## Sheets that contain oxygen: mean nearest-neighbour distance and energy above the bulk

For 7 sheets that contain oxygen, the mean nearest-neighbour distance and energy above the bulk were calculated with PET-OMat-S+D3(BJ) using UPET 0.3.1. The results are collected in the following table.

```
crystal            form  mean nearest-neighbour distance (Å)  energy above the bulk (J/m²)
CrMoSO5        2 layers                                 1.72                         0.270
MgSn2O3    single layer                                 2.07                         0.351
Ta2Mo2O11      2 layers                                 1.81                         0.429
ZnSn3O4        3 layers                                 2.10                         0.423
Tl2O       single layer                                 2.56                         0.370
LaIO       single layer                                 2.75                         0.335
Sn3PbO4    single layer                                 2.23                         0.496
```

No clear relation between the energy above the bulk and the mean nearest-neighbour distance is apparent in this table. The highest energy above the bulk in the table belongs to Sn3PbO4, at 0.496 J/m². The lowest belongs to CrMoSO5, at 0.270 J/m².